Comparing volume per atom, density and minimum direct gap across crystals that contain tin

The volume per atom, density and minimum direct gap shown below were not measured but calculated, with r2SCAN in VASP 6.6.1, for 19 crystals that contain tin.

| crystal | volume per atom (Å³) | density (g/cm³) | minimum direct gap (eV) |
|---|---|---|---|
| Si2Ge3Sn (Pmn2_1) | 23.600 | 4.606 | 0.245 |
| MgCd2SnS4 (P3m1) | 26.562 | 3.877 | 1.542 |
| Ca2SnO4 (I4/mmm) | 13.775 | 4.527 | 4.101 |
| Ge2SnSe3 (Cm) | 25.178 | 5.506 | 0.417 |
| ZrSi2SnO8 (Pm) | 10.081 | 5.410 | 2.574 |
| Sc2Cd3SnO8 (Cm) | 13.959 | 5.726 | 1.646 |
| Ba4Sn5PbO15 (P4/mmm) | 14.033 | 7.526 | 2.219 |
| SnPbO3 (R-3) | 17.179 | 7.229 | 3.700 |
| Sc2GeSnO7 (Cm) | 13.432 | 4.420 | 4.319 |
| LiTiSnBiO6 (R3) | 11.983 | 6.630 | 2.636 |
| CdGe2SnN4 (Cm) | 13.645 | 6.578 | 0.968 |
| Ba3Ti2SnO9 (Cmmm) | 13.232 | 6.446 | 2.763 |
| GeSnO4 (P2_1/c) | 10.678 | 6.618 | 1.849 |
| Zn2SnO4 (Cmmm) | 11.762 | 6.322 | 1.408 |
| BaZr2SnO6 (I-42m) | 14.368 | 6.177 | 3.034 |
| Na2Sn2O3 (R-3m) | 17.963 | 4.376 | 1.702 |
| CePdSn (half-Heusler) | 24.938 | 8.107 | 0.243 |
| SrHf2SnO6 (Amm2) | 14.014 | 7.812 | 3.817 |
| MgSn2S3 (Immm) | 22.533 | 4.396 | 0.878 |

It is worth checking whether the volume per atom and the density are related, but in this table there is no clear connection between them. The link between these quantities is simple. Density is the mean atomic mass divided by the volume per atom, and if we work in u and Å³, multiplying by 1.6605 gives the value in g/cm³.